Below, 6 crystals that contain molybdenum are listed together with their Young's modulus, effective electron mass and minimum optical phonon frequency, which were obtained from r2SCAN+rVV10 calculations in VASP.

| crystal | structure | Young's modulus (GPa) | electron mass (mₑ) | min. optical phonon at Γ (cm⁻¹) |
|---|---|---|---|---|
| WMoTe4 | P-6m2 | 73.8 | 0.478 | 21.98 |
| MoTe2 | P6_3/mmc | 71.3 | 0.510 | 23.58 |
| MoSe2 | P6_3/mmc | 84.0 | 0.580 | 24.98 |
| WMoO4 | P-6m2 | 167.4 | 0.630 | 30.13 |
| MoS2 | P6_3/mmc | 98.1 | 0.628 | 32.01 |
| MoTeSe | R3m | 73.0 | 0.599 | 139.49 |

Of all entries, WMoO4 has the highest Young's modulus, at 167.4 GPa, while MoTe2 has the lowest, at 71.3 GPa. Crystals with a higher Young's modulus tend to have a larger effective electron mass as well. Against the trend, a higher Young's modulus is found for WMoTe4 than for MoTe2 (73.8 GPa and 71.3 GPa), whereas the effective electron mass of WMoTe4 is smaller: 0.478 mₑ, compared with 0.510 mₑ.